Listed below are the minimum direct gap and Young's modulus of 12 crystals that contain germanium, as calculated using PBEsol and the unnamed code.

```
crystal             minimum direct gap (eV)  Young's modulus (GPa)
Ru4Si3Ge (R3)                           0.3                  272.3
SiGe (Pmma)                             0.5                  136.4
Cs2GePbI6 (Fm-3m)                       0.7                   24.2
MgGeAsN (P3m1)                          1.0                   88.1
Cs2GePbCl6 (Fm-3m)                      1.2                   32.1
Zn2SiGeP4 (I-4)                         1.3                  132.6
Ge5SnN8 (R-3m)                          1.3                  367.1
Mg2TiGeO6 (C2/m)                        2.5                  203.7
ZnGeO3 (R-3)                            2.5                  151.4
MgGeN2 (I-42d)                          2.6                  201.9
GeO2 (P4_12_12)                         3.4                   49.2
ZrHfTiGeO8 (I-4)                        3.5                  138.6
```

The Young's modulus is highest for Ge5SnN8 (367.1 GPa) and lowest for Cs2GePbI6 (24.2 GPa). We find no systematic dependence of the minimum direct gap on the Young's modulus among these crystals.